Results on density, entropy at 298 K and Grüneisen parameter for crystals of space group P2_13

Calculations with PBEsol in VASP have now been completed for 11 crystals of space group P2_13, and the table presents the resulting density, entropy at 298 K and Grüneisen parameter.

| crystal | density (g/cm³) | entropy at 298 K (J/(K·mol of atoms)) | Grüneisen parameter at 300 K |
|---|---|---|---|
| GaPd | 10.07 | 36 | 2.228 |
| PdBiSe | 9.88 | 41 | 1.477 |
| CoSbS | 7.42 | 26 | 1.472 |
| PdAsS | 6.81 | 30 | 1.317 |
| IrSbTe | 11.17 | 34 | 1.486 |
| TiSO | 4.11 | 19 | 1.139 |
| NiAsSe | 7.31 | 31 | 1.433 |
| ZrSO | 5.05 | 21 | 1.027 |
| HfSO | 8.44 | 23 | 1.018 |
| IrAsSe | 10.95 | 28 | 1.453 |
| IrSbS | 10.51 | 28 | 1.449 |

The table shows a tendency for Grüneisen parameter and density to increase together, though not without exceptions. This does not hold for PdAsS and HfSO. The Grüneisen parameter is 1.317 for PdAsS and 1.018 for HfSO, while the density is 6.81 g/cm³ and 8.44 g/cm³, so the density of PdAsS is lower.